**Calculated density, mean nearest-neighbour distance and formation energy for crystals of space group P-3m1**

None of the values in this table are measured. The density, mean nearest-neighbour distance and formation energy of these 8 crystals of space group P-3m1 come from LDA calculations carried out in Quantum ESPRESSO 7.5.

```
crystal,density (g/cm³),mean nearest-neighbour distance (Å),formation energy (eV/atom)
BaSr2Ti3O9,5.652,2.10,-3.5536
Sr3Ti2PbO9,6.316,2.09,-3.0179
Hf3CN2,13.924,2.24,-1.8395
TaAg3Sb2O9,8.354,2.11,-1.4486
WMo3N4,11.339,2.14,-0.8129
ReMoP2,10.346,2.41,-0.4367
Ga5InN6,7.843,2.12,-0.2633
Pt2Ge3,11.775,2.54,-0.2435
```

The largest mean nearest-neighbour distance in the table belongs to Pt2Ge3, at 2.54 Å, and the smallest to Sr3Ti2PbO9, at 2.09 Å. A higher density usually goes with a larger mean nearest-neighbour distance in this table. This is a tendency, and it has exceptions. Sr3Ti2PbO9 and BaSr2Ti3O9 run against this: Sr3Ti2PbO9 has the higher density (6.316 g/cm³ against 5.652 g/cm³), yet its mean nearest-neighbour distance is smaller (2.09 Å against 2.10 Å).

With LDA, calculated volumes usually come out slightly below measured ones. The densities are therefore slightly too high.